Using SevenNet-0+D3(BJ) within SevenNet 0.13.0, we calculated the lattice parameter a, formation energy and density of 7 crystals of space group Pm that contain nitrogen. The results are collected in the table.

```
crystal	a (Å)	formation energy (eV/atom)	density (g/cm³)
Hf2Ti2Br3N4Cl	7.96	-1.7458	5.7
HfTiBrN2Cl	7.96	-1.7730	5.5
Al2InN3	5.64	-0.9520	4.8
GaAlN2	5.44	-1.0781	4.7
Al4GaInN6	5.53	-1.0797	4.6
Al5Ga3N8	5.06	-1.2021	4.4
Al2GaN3	5.41	-1.2330	4.3
```

The highest density in the table, 5.7 g/cm³, belongs to Hf2Ti2Br3N4Cl, and the lowest, 4.3 g/cm³, to Al2GaN3. A higher density is, for the most part, accompanied by a larger lattice parameter a. A counterexample is given by GaAlN2 and Al4GaInN6. With a density of 4.7 g/cm³, GaAlN2 exceeds Al4GaInN6 (4.6 g/cm³) in this respect, but its lattice parameter a, 5.44 Å, is smaller than the 5.53 Å found for Al4GaInN6. Averaged over the 4 crystals that contain gallium, the density is 4.5 g/cm³. The other crystals average 5.3 g/cm³.

The present calculations do not address whether each of these crystals can be prepared, and certain of them are purely hypothetical.